The table lists the band gap, mean nearest-neighbour distance, maximum zone-centre phonon frequency without LO shift and density of 6 crystals of four elements, calculated with PBE in the unnamed plane-wave code. As a rule, PBE underestimates band gaps relative to measurement.

```
crystal              band gap (eV)  mean nearest-neighbour distance (Å)  max. phonon at Γ, no LO shift (cm⁻¹)  density (g/cm³)
CdCu3SeS3 (Amm2)               0.0                                 2.33                                 291.0             4.91
Zr3Al2W3C4 (P-3m1)             0.0                                 2.30                                 642.1             9.26
GaInSbN (P222_1)               0.0                                 2.30                                 458.1             5.92
Sc2Pd3Ru3C2 (P-4m2)            0.0                                 2.23                                 603.8             8.71
CaTiSO2 (P3m1)                 1.3                                 2.14                                 622.5             3.55
SrCaHf2O6 (Amm2)               3.9                                 2.12                                 776.6             6.75
```

In most cases, a crystal with a larger mean nearest-neighbour distance shows a lower maximum zone-centre phonon frequency without LO shift. Zr3Al2W3C4 runs against this tendency: its mean nearest-neighbour distance is larger than that of Sc2Pd3Ru3C2 (2.30 Å against 2.23 Å), yet its maximum zone-centre phonon frequency without LO shift is higher (642.1 cm⁻¹ against 603.8 cm⁻¹). The maximum zone-centre phonon frequency without LO shift ranges from 291.0 cm⁻¹ for CdCu3SeS3 to 776.6 cm⁻¹ for SrCaHf2O6.